The table collects LDA results from VASP for the maximum atomic spin moment and density of states near the Fermi level of 17 point defects in crystals that contain cobalt. Before these calculations, the crystal structures are relaxed with PBEsol.

| crystal | crystal structure | defect | max. spin moment of an atom (μB) | DOS within 0.4 eV of the Fermi level (states/eV per atom) |
|---|---|---|---|---|
| TaCo2 | cubic Laves | Hf-doped, cell of 24 atoms | 0.3 | 1.390 |
| Nb2Co7Mo4 | R3m | 25% Fe | 1.6 | 1.361 |
| Co | fcc | Sc-doped, cell of 27 atoms | 1.6 | 1.273 |
| FeCo2Si | Heusler | Al-doped, cell of 32 atoms | 2.5 | 1.224 |
| FeCo | CsCl type | W-doped, cell of 32 atoms | 2.5 | 1.200 |
| Mn2Co21B6 | Fm-3m | Mn interstitial, cell of 30 atoms | 2.1 | 1.193 |
| NbCoCu | Imma | 25% Mn | 2.8 | 1.163 |
| Fe3Co2Ni | P4/mmm | Ni vacancy, cell of 23 atoms | 2.6 | 1.087 |
| AlCo2 | P-3m1 | Co vacancy (next to 8 Co), cell of 35 atoms | 1.6 | 1.062 |
| Fe4CoNi2Pt | P4/mmm | Ga-doped, cell of 32 atoms | 2.4 | 1.061 |
| Fe9CoPt2 | P2/m | 11.1% Mn | 2.8 | 1.059 |
| Fe2Co3Ni3 | P-4m2 | 16.7% Pd | 2.7 | 1.039 |
| Co7Cu3 | Amm2 | 7.14% Ni | 1.5 | 1.024 |
| Fe3CoNi4Pd4 | Pmm2 | 16.7% Mn | 3.0 | 1.016 |
| Ti5In2CoN2 | I4/mmm | 20% Zr | 0.0 | 0.972 |
| NbCo2Ni | P4/mmm | 25% Zr | 0.4 | 0.903 |
| MnAlCo2 | Heusler | 6.25% Ni | 2.6 | 0.666 |

Knowing the density of states near the Fermi level of a crystal here says little about its maximum atomic spin moment. The 7 crystals that contain iron have a mean maximum atomic spin moment of 2.6 μB, and the others one of 1.4 μB.